We calculated elastic constant C44 and elastic constant C12 for 8 crystals that contain tantalum. All values come from LDA calculations carried out in SIESTA.

```
crystal,structure,C44 (GPa),C12 (GPa)
Hf3TaC4,Pm-3m,195,123.46
TaN,WC type,272,237.37
TaS2,R3m,17,72.21
NaLiTaNbO6,R3,74,64.55
Rb3TaO8,I-42m,13,39.70
LiTaNbAgO6,R3,62,95.76
Ba2TaPO6,P4/mmm,96,107.90
TaNb3S8,R3m,13,66.25
```

The highest elastic constant C12 in the table belongs to TaN (237.37 GPa), the lowest to Rb3TaO8 (39.70 GPa). On the whole, elastic constant C12 and elastic constant C44 rise together in this table: where the elastic constant C12 is higher, the elastic constant C44 is mostly higher too. The tendency does not hold for TaS2 and NaLiTaNbO6. Although the elastic constant C12 of TaS2 is higher (72.21 GPa compared with 64.55 GPa), its elastic constant C44 of 17 GPa is lower than the 74 GPa of NaLiTaNbO6.